### Table of mean nearest-neighbour distance and work function for films with (010) faces

Below are mean nearest-neighbour distance and work function for 9 films with (010) faces. All numbers come from PBEsol calculations run in GPAW.

| crystal | crystal structure | film | mean nearest-neighbour distance (Å) | work function (eV) |
|---|---|---|---|---|
| Ge2BiSbTe5(010) | Cm | 9.1 Å | 2.80 | 4.617 |
| Zn2Al2Ga(010) | – | 14 Å, Ga at the surface | 2.78 | 4.239 |
| TaMo(010) | Cmmm | 11.5 Å | 2.72 | 4.749 |
| Ge2Sn3Pb(010) | Imm2 | 20.1 Å | 2.71 | 4.380 |
| WMo(010) | Cmmm | 4.4 Å | 2.57 | 4.551 |
| Al2InSbAs2(010) | Imm2 | 6.4 Å | 2.54 | 4.853 |
| HfSi(010) | Pnma | 7.5 Å | 2.53 | 3.666 |
| ZrP2(010) | Pnma | 3.5 Å | 2.33 | 4.466 |
| TaNbCS(010) | Imm2 | 7.9 Å | 2.25 | 4.596 |

No clear relation between work function and mean nearest-neighbour distance shows up in this table. At 4.853 eV, the work function of Al2InSbAs2(010) is the largest in the set, while HfSi(010) sits at the bottom with 3.666 eV.